## Values of density, volume per atom and formation energy in crystals that contain selenium

Calculations with PBE+D3(BJ), run in Quantum ESPRESSO, provide the density, volume per atom and formation energy of the 11 crystals that contain selenium below.

| crystal | density (g/cm³) | volume per atom (Å³) | formation energy (eV/atom) |
|---|---|---|---|
| Ga2SeS (P-3m1) | 4.5 | 22.98 | -0.63 |
| Cd6SeS5 (P3m1) | 4.9 | 25.76 | -0.65 |
| LiSbSe2 (P4/nmm) | 5.2 | 23.10 | -0.62 |
| GaInSe2 (P-6m2) | 5.3 | 26.81 | -0.50 |
| Ga2TeSe (R3m) | 5.3 | 26.94 | -0.41 |
| GaIn3Te2Se2 (P3m1) | 5.6 | 30.93 | -0.36 |
| Ga2TeSe2 (R3m) | 6.2 | 22.94 | -0.34 |
| BiSb3Te3Se3 (R3m) | 6.8 | 29.19 | -0.23 |
| Bi3Sb3Te6Se2S (Cm) | 7.1 | 30.25 | -0.25 |
| HgPbTeSe (P6_3mc) | 7.3 | 35.11 | -0.08 |
| Bi5SbTe5Se (P3m1) | 8.0 | 32.42 | -0.20 |

- Crystals with a higher density tend to have a higher formation energy as well, though not in every case.
- Against the trend, the formation energy of Cd6SeS5 is lower than that of Ga2SeS, -0.65 eV/atom against -0.63 eV/atom, although its density is higher, 4.9 g/cm³ against 4.5 g/cm³.
- At 8.0 g/cm³, the density of Bi5SbTe5Se is the highest in the table. The lowest density belongs to Ga2SeS, with 4.5 g/cm³.